### Band gaps for crystals of space group Imm2

For a first look at crystals of space group Imm2, the table shows the band gaps of 6 of them, as calculated with LDA in GPAW. Before these calculations, the crystal structures had been relaxed with a different method, r2SCAN. Unlike the other columns, the mean atomic mass is not calculated from the crystal structure but from the formula alone.

```
crystal     mean atomic mass (u)  band gap (eV)
Si2SnCO8                   26.24            2.4
MgCd2SeS2                  65.37            1.3
AlGa2Sb2As                 80.81            0.4
VWN2                       65.70            0.0
Ga3Sb2As                   87.94            0.0
LaYRh2As2                  97.25            0.0
```

- If you take only the 3 crystals that contain arsenic, their band gap averages 0.1 eV, compared with 1.2 eV for the rest.
- The band gap and the mean atomic mass tend to move in opposite directions: where the band gap is larger, the mean atomic mass is mostly lower.
- AlGa2Sb2As and VWN2 go against this. With 0.4 eV, AlGa2Sb2As has the larger band gap (for VWN2 it is 0.0 eV), but the mean atomic mass of AlGa2Sb2As, 80.81 u, is higher than that of VWN2, 65.70 u.